### Films with (100) faces: work function and surface energy

The table lists the work function and surface energy of 18 films with (100) faces, calculated with r2SCAN in the unnamed code.

\begin{tabular}{lrrrr}
\hline
crystal & crystal structure & film & work function (eV) & surface energy (J/m²) \\
\hline
Sc4InN5(100) & C2/m & 9.2 Å & 3.5 & 3.439 \\
Nb2Mo3(100) & C2/m & 19.4 Å & 4.0 & 3.089 \\
Hf2Si(100) & I4/mcm & 13.0 Å & 2.9 & 2.778 \\
WSiGe(100) & I4mm & 8.1 Å & 5.0 & 2.431 \\
FeAs2(100) & Pnnm & 10.5 Å & 4.9 & 2.283 \\
Al5Cu3Ru2(100) & C2/m & 18.2 Å & 4.6 & 2.244 \\
V2CoRuGe2(100) & Pmn2\_1 & 9.4 Å & 4.7 & 1.861 \\
NiPdSi2(100) & Pmn2\_1 & 6.8 Å & 4.7 & 1.653 \\
PtSi(100) & Pnma & 13.9 Å & 5.1 & 1.589 \\
Ni3Sn(100) & Pmmn & 10.5 Å & 4.8 & 1.581 \\
SrRu2As2(100) & I4/mmm & 8.3 Å & 4.1 & 1.496 \\
Y2AlSi2(100) & Immm & 6.1 Å & 3.7 & 1.494 \\
TiSiGe(100) & C2/c & 4.2 Å & 4.7 & 1.372 \\
Ti2NiSn(100) & Ama2 & 9.1 Å & 4.2 & 1.293 \\
NiSi2(100) & I4/mcm & 8.2 Å & 5.0 & 1.293 \\
ThBi2(100) & P4/nmm & 9.0 Å & 4.7 & 0.891 \\
Sr2CoCu2S2O2(100) & I4/mmm & 5.7 Å & 3.8 & 0.850 \\
LaGeSn(100) & I-4m2 & 4.3 Å & 3.5 & 0.666 \\
\hline
\end{tabular}

These data show no clear trend of work function with surface energy.